### Calculated surface energy and mean nearest-neighbour distance for films that contain germanium

We calculated the surface energy and mean nearest-neighbour distance for 11 films that contain germanium, using MACE-MPA-0 in MACE, and collected the results in the table that follows.

```
crystal          crystal structure    film  surface energy (J/m²)  mean nearest-neighbour distance (Å)
GeSnSb2(11-20)                 R3m   7.3 Å                    0.2                                2.724
ZrPtGe2(010)                Pmn2_1  12.5 Å                    1.1                                2.615
MoSiGe(010)                   Cmmm  12.1 Å                    1.7                                2.612
MnNi2Ge(110)               Heusler   6.1 Å                    1.3                                2.471
Mn2CoGe(110)                 F-43m   6.0 Å                    1.7                                2.456
NiRu2Si2Ge(110)             P4/mmm   4.2 Å                    1.2                                2.451
NiPdSiGe(100)               Pmn2_1   5.0 Å                    1.3                                2.350
CoNiGe2(010)                Pmc2_1  11.9 Å                    1.8                                2.342
Si2GeC(11-20)                 P3m1   3.4 Å                    0.6                                1.940
ZrGeO4(010)                   Cmmm   6.7 Å                    0.7                                1.924
MgGeO3(0001)                   R-3  13.8 Å                    1.0                                1.915
```

Sorting by mean nearest-neighbour distance leaves the surface energies scattered, so for this set there is no clear link between them. If you run down the column, GeSnSb2(11-20) has the largest mean nearest-neighbour distance at 2.724 Å, and MgGeO3(0001) has the smallest at 1.915 Å.